The table lists the elastic constant C44 and Young's modulus of 8 crystals of two elements, calculated with PET-MAD-S 1.6 in UPET.

```
crystal            C44 (GPa)  Young's modulus (GPa)
KBr (CsCl type)            3                  17.64
Mg3Sn (P6_3/mmc)          13                  45.07
YPt3 (Cu3Au type)         78                 180.04
Cu3Pt2 (R-3m)             55                 200.33
LuAu (CsCl type)          34                  83.02
AlCo (CsCl type)         162                 331.91
ZrTe (WC type)            86                 139.68
PdP2 (Pa-3)               57                 186.22
```

The extremes of Young's modulus are 331.91 GPa for AlCo and 17.64 GPa for KBr. As a rule, the elastic constant C44 is higher for the crystals whose Young's modulus is higher. One exception is Cu3Pt2 against ZrTe: Cu3Pt2 has the higher Young's modulus (200.33 GPa against 139.68 GPa), yet its elastic constant C44 is lower (55 GPa against 86 GPa).